Computed density of states near the Fermi level and Fermi velocity for crystals of space group Pmmm

The density of states near the Fermi level and Fermi velocity reported here for 7 crystals of space group Pmmm are calculated values. They were obtained with VASP, using r2SCAN. Prior to these calculations, all structures had been relaxed with PBEsol. The mean atomic mass depends only on the chemical formula and is therefore not a result of the calculations.

| crystal | DOS within 0.2 eV of the Fermi level (states/eV per atom) | mean atomic mass (u) | mean Fermi velocity (×10⁵ m/s) |
|---|---|---|---|
| AlCuRh | 0.36 | 64.5 | 7.4 |
| FeCoPd2 | 0.67 | 81.9 | 4.1 |
| ZnCu3 | 0.29 | 64.0 | 9.8 |
| TiTaPtRu | 0.91 | 131.2 | 4.5 |
| Ti2SiGe | 0.52 | 49.1 | 4.1 |
| AlNiCu | 0.40 | 49.7 | 6.6 |
| AlCoCu | 0.56 | 49.8 | 4.8 |

With 0.91 states/eV per atom, TiTaPtRu has the highest density of states near the Fermi level of all crystals in the table, whereas the density of states near the Fermi level of ZnCu3 is lowest, at 0.29 states/eV per atom. Where the Fermi velocity is higher, the density of states near the Fermi level is mostly lower.

An exception to this trend is TiTaPtRu: its Fermi velocity is higher than that of Ti2SiGe (4.5 ×10⁵ m/s vs 4.1 ×10⁵ m/s), yet its density of states near the Fermi level is higher (0.91 states/eV per atom vs 0.52 states/eV per atom). A mean density of states near the Fermi level of 0.40 states/eV per atom is obtained for the 4 crystals that contain copper, compared with 0.70 states/eV per atom for the rest.